Results for films with (0001) faces: work function and density of states near the Fermi level

Calculations with r2SCAN in VASP 6.6.1 gave the work function and density of states near the Fermi level listed here for 13 films with (0001) faces. All structures had first been relaxed with PBE.

| crystal | crystal structure | film | work function (eV) | DOS within 0.2 eV of the Fermi level (states/eV per atom) |
|---|---|---|---|---|
| Al3Ni2(0001) | P-3m1 | 14.7 Å | 4.4 | 0.2 |
| RhRu(0001) | – | 9 Å, Rh at the surface | 5.1 | 1.2 |
| LuHf(0001) | – | 11 Å, Hf at the surface | 4.0 | 2.2 |
| Al3Pd2(0001) | P-3m1 | 5.2 Å | 4.6 | 0.3 |
| VSi2(0001) | P6_422 | 4.2 Å | 4.4 | 0.7 |
| Ti(0001) | hcp | 13.9 Å | 4.5 | 1.4 |
| Ti2O3(0001) | R-3c | 4.7 Å | 3.2 | 0.7 |
| WPb2(0001) | P6_222 | 12.7 Å | 4.2 | 0.7 |
| Ir(0001) | hcp | 20.0 Å | 5.6 | 1.3 |
| ZrTa(0001) | – | 8 Å, Ta at the surface | 4.3 | 1.6 |
| TaGe2(0001) | P6_222 | 13.6 Å | 4.4 | 0.6 |
| HfPd3(0001) | P6_3/mmc | 20.9 Å | 4.8 | 0.1 |
| In(0001) | – | 14 Å, In at the surface | 4.0 | 0.5 |

LuHf(0001) had the highest density of states near the Fermi level, 2.2 states/eV per atom, and HfPd3(0001) the lowest, 0.1 states/eV per atom. Across the table, the density of states near the Fermi level gave no clear indication of the work function.